The density of states near the Fermi level and lattice parameter a of 11 crystals of space group F-43m are listed below. They were computed with GPAW, using PBEsol.

| crystal | DOS within 0.2 eV of the Fermi level (states/eV per atom) | a (Å) |
|---|---|---|
| ScZrCo4 | 1.1 | 6.778 |
| ScHfCo4 | 1.1 | 6.763 |
| YZrPt4 | 0.6 | 7.514 |
| Na2HgSn | 0.2 | 7.202 |
| LuNi4Sn | 0.8 | 6.899 |
| CaZrFe4 | 0.8 | 7.003 |
| CaZrPt4 | 0.6 | 7.511 |
| TaNbW4 | 1.0 | 7.429 |
| LiMgIn2 | 0.5 | 7.034 |
| ScTiCo4 | 1.1 | 6.657 |
| ZrHfAlFe | 1.3 | 6.403 |

Crystals with a higher density of states near the Fermi level mostly have a smaller lattice parameter a. There are exceptions. Compare YZrPt4 with Na2HgSn. The density of states near the Fermi level is higher for YZrPt4 (0.6 states/eV per atom) than for Na2HgSn (0.2 states/eV per atom). Still, the lattice parameter a of YZrPt4 is larger, at 7.514 Å against 7.202 Å. TaNbW4 is another exception. Its density of states near the Fermi level is higher than that of LiMgIn2, at 1.0 states/eV per atom against 0.5 states/eV per atom. Yet its lattice parameter a is larger, at 7.429 Å against 7.034 Å. The density of states near the Fermi level is highest for ZrHfAlFe, with 1.3 states/eV per atom. It is lowest for Na2HgSn, with 0.2 states/eV per atom.